Crystals of space group P2_1/c compared by density, band gap and volume per atom

I run r2SCAN+D3(BJ) calculations in the unnamed plane-wave code for 14 crystals of space group P2_1/c, and the table shows the resulting density, band gap and volume per atom. The column with the mean atomic mass needs no calculation beyond the formula.

\begin{tabular}{lrrrr}
\hline
crystal & density (g/cm³) & band gap (eV) & volume per atom (Å³) & mean atomic mass (u) \\
\hline
H4C5 & 1.29 & 3.21 & 9.2 & 7.12 \\
H3C5 & 1.45 & 2.63 & 9.1 & 7.88 \\
H7C11N & 1.48 & 2.27 & 9.1 & 8.06 \\
H9C14NO & 1.50 & 0.61 & 9.2 & 8.29 \\
CuH6C2 & 2.25 & 0.00 & 7.7 & 10.40 \\
ZnH10C10N2F4 & 1.96 & 2.90 & 9.4 & 11.10 \\
SnH20Se2C8Cl4 & 2.18 & 3.06 & 11.7 & 15.28 \\
CdH6C2 & 2.63 & 4.12 & 10.0 & 15.83 \\
HgH6C2 & 4.06 & 4.60 & 10.5 & 25.63 \\
SiS2 & 2.24 & 3.41 & 22.8 & 30.74 \\
NaNbCl6 & 2.70 & 2.56 & 25.3 & 41.07 \\
AsCl5 & 2.40 & 1.84 & 29.1 & 42.03 \\
As2Se3 & 4.91 & 1.54 & 26.2 & 77.35 \\
SiTe2 & 4.65 & 1.01 & 33.7 & 94.43 \\
\hline
\end{tabular}

The band gap is largest for HgH6C2, at 4.60 eV, and smallest for CuH6C2, at 0.00 eV. Sorting by mean atomic mass does not bring the band gap into any clear order in this set.